Calculated maximum gap near the Fermi level and substitution energy for a set of copper-doped crystals

Below are 11 copper-doped crystals with their maximum gap near the Fermi level and substitution energy. The values were calculated with PBEsol, using VASP 6.6.1.

<table>
<tr><th>crystal</th><th>crystal structure</th><th>defect</th><th>max. gap near the Fermi level (eV)</th><th>substitution energy (eV)</th></tr>
<tr><td>HfO2</td><td>P4_2/nmc</td><td>Cu-doped, cell of 24 atoms</td><td>3.7</td><td>12.03</td></tr>
<tr><td>Ti2ZnCdO6</td><td>R3</td><td>Cu-doped, cell of 40 atoms</td><td>2.0</td><td>2.38</td></tr>
<tr><td>Mg3CdS4</td><td>R3m</td><td>Cu-doped, −1.5% biaxial strain in the (111) plane, cell of 32 atoms</td><td>2.2</td><td>1.72</td></tr>
<tr><td>Zn3Cd2S5</td><td>R3m</td><td>Cu-doped, cell of 30 atoms</td><td>1.2</td><td>1.71</td></tr>
<tr><td>ZnS</td><td>P6_3mc</td><td>Cu-doped, cell of 36 atoms</td><td>1.8</td><td>1.67</td></tr>
<tr><td>Zn2CdSe3</td><td>P3m1</td><td>Cu-doped, cell of 24 atoms</td><td>0.7</td><td>1.50</td></tr>
<tr><td>ZnPdP4</td><td>Pc</td><td>Cu-doped, cell of 24 atoms</td><td>0.5</td><td>1.39</td></tr>
<tr><td>ZnCdTe2</td><td>P3m1</td><td>Cu-doped, cell of 36 atoms</td><td>0.6</td><td>0.92</td></tr>
<tr><td>Na3AgO</td><td>Pm-3m</td><td>Cu-doped, cell of 35 atoms</td><td>0.3</td><td>0.79</td></tr>
<tr><td>SrZn2P2</td><td>P-3m1</td><td>Cu-doped, cell of 30 atoms</td><td>0.6</td><td>0.66</td></tr>
<tr><td>Zn4Cd2SeS5</td><td>P3m1</td><td>Cu-doped, cell of 36 atoms</td><td>0.6</td><td>0.59</td></tr>
</table>

Crystals with a higher substitution energy mostly have a larger maximum gap near the Fermi level as well, though not without exceptions. Compare Cu-doped ZnPdP4 with Cu-doped SrZn2P2: substitution energy 1.39 eV against 0.66 eV, maximum gap near the Fermi level 0.5 eV against 0.6 eV. The substitution energy of Cu-doped ZnPdP4 is higher, and still its maximum gap near the Fermi level is smaller. Likewise, the substitution energy of Cu-doped Na3AgO is higher than that of Cu-doped Zn4Cd2SeS5 (0.79 eV and 0.59 eV), yet its maximum gap near the Fermi level is smaller, with 0.3 eV for Cu-doped Na3AgO and 0.6 eV for Cu-doped Zn4Cd2SeS5. Split the table by whether the crystals contain zinc: the 8 that do average 1.0 eV in maximum gap near the Fermi level, the others 2.1 eV.